### Calculated density and lattice parameter a across crystals of space group Fm-3m that contain oxygen

We computed density and lattice parameter a with rigid-ion Morse in LAMMPS for 7 crystals of space group Fm-3m that contain oxygen, and the table gives the results. The mean atomic mass column is not a result of the calculations but follows from the formula.

\begin{tabular}{lrrr}
\hline
crystal & density (g/cm³) & mean atomic mass (u) & a (Å) \\
\hline
Ba2ZrTiO6 & 6.174 & 51 & 8.19 \\
Sr2ZrSnO6 & 5.742 & 48 & 8.23 \\
Sr2SiGeO6 & 5.704 & 37 & 7.57 \\
SrCaTi2O6 & 4.517 & 32 & 7.77 \\
Mg2ZrTiO6 & 3.780 & 28 & 7.93 \\
Ca6GeO8 & 3.507 & 29 & 9.42 \\
Ca6ZrO8 & 3.498 & 31 & 9.56 \\
\hline
\end{tabular}

If you compare crystals two at a time, the one with the higher density mostly also has the higher mean atomic mass. Look at Mg2ZrTiO6 and Ca6ZrO8 to see that the rule is not strict: Mg2ZrTiO6 has a higher density (3.780 g/cm³ against 3.498 g/cm³), but a lower mean atomic mass (28 u against 31 u). Why is Ca6ZrO8 less dense than Mg2ZrTiO6 when its atoms are heavier? Each atom takes up more room (14.550 Å³ against 12.462 Å³), and that explains it. Taking the 3 crystals that contain calcium on their own gives a mean density of 3.841 g/cm³, against 5.350 g/cm³ for the others.